Here we list density, density of states near the Fermi level and volume per atom for 14 crystals of space group Imm2. The calculations used PBEsol and were run in the unnamed code. The column for mean atomic mass is taken from the formula. No calculation was needed for it.

| crystal | density (g/cm³) | DOS within 0.2 eV of the Fermi level (states/eV per atom) | mean atomic mass (u) | volume per atom (Å³) |
|---|---|---|---|---|
| TaPd3Rh5 | 13.22 | 1.06 | 112.8 | 14.165 |
| NbWC2 | 11.59 | 0.56 | 75.2 | 10.777 |
| KYCoO3 | 5.14 | 0.55 | 39.2 | 12.660 |
| TiSi2SnC2 | 4.64 | 0.50 | 41.1 | 14.726 |
| ZrSi2SnC2 | 5.20 | 0.46 | 48.4 | 15.437 |
| ScAu7Pt | 17.64 | 0.44 | 179.9 | 16.928 |
| ZrTiNbN3 | 7.18 | 0.39 | 45.7 | 10.559 |
| ZrHfTa2NbC5 | 11.32 | 0.32 | 78.5 | 11.510 |
| KCrSbO3 | 4.95 | 0.28 | 43.5 | 14.593 |
| AlCuAg | 7.78 | 0.22 | 66.1 | 14.121 |
| AlGa2SbN2 | 5.13 | 0.22 | 52.7 | 17.061 |
| TaSi4C5 | 5.33 | 0.19 | 35.3 | 11.008 |
| Ge5C | 5.58 | 0.08 | 62.5 | 18.611 |
| Cu2SnS3 | 4.85 | 0.07 | 57.0 | 19.528 |

In most cases, the density is higher where the mean atomic mass is higher. This is a tendency, not a rule. One exception is Cu2SnS3. It has a higher mean atomic mass than TaSi4C5 (57.0 u against 35.3 u), but its density is lower (4.85 g/cm³ against 5.33 g/cm³).

The atoms of Cu2SnS3 are heavier than those of TaSi4C5. Yet Cu2SnS3 is the less dense one. The reason is volume. Each atom in Cu2SnS3 takes up 19.528 Å³, against 11.008 Å³ in TaSi4C5. Among these crystals, the density of ScAu7Pt is highest, at 17.64 g/cm³. The density of TiSi2SnC2 is lowest, at 4.64 g/cm³.